# Crystals that contain arsenic: effective electron mass, effective hole mass and band gap

The table lists effective electron mass, effective hole mass and band gap for 9 crystals that contain arsenic. I calculated all values with WC in SIESTA 5.4.2.

```
crystal          electron mass (mₑ)  hole mass (mₑ)  band gap (eV)
In5AsP4 (I-4m2)                0.03           0.084          0.410
MgGeAs2 (I-42d)                0.05           0.110          0.520
Ga5As3P2 (Imm2)                0.05           0.131          0.849
Al5Sb4As (R3m)                 0.11           0.180          0.439
Al2SbAs (R3m)                  0.10           0.194          0.502
Al6AsP5 (C222)                 0.31           0.311          1.334
Al5Sb3AsP (Cm)                 0.37           0.318          0.782
Li4AsH (I4_1/a)                0.30           0.878          0.872
SbAsO4 (I4_1/a)                0.58           0.958          1.798
```

Of all entries, SbAsO4 has the largest effective hole mass (0.958 mₑ) and In5AsP4 the smallest (0.084 mₑ). The effective hole mass and the effective electron mass tend to rise together in this table. Al2SbAs and Al5Sb4As go against this. Al2SbAs has the larger effective hole mass (0.194 mₑ against 0.180 mₑ), yet its effective electron mass is smaller: 0.10 mₑ against 0.11 mₑ.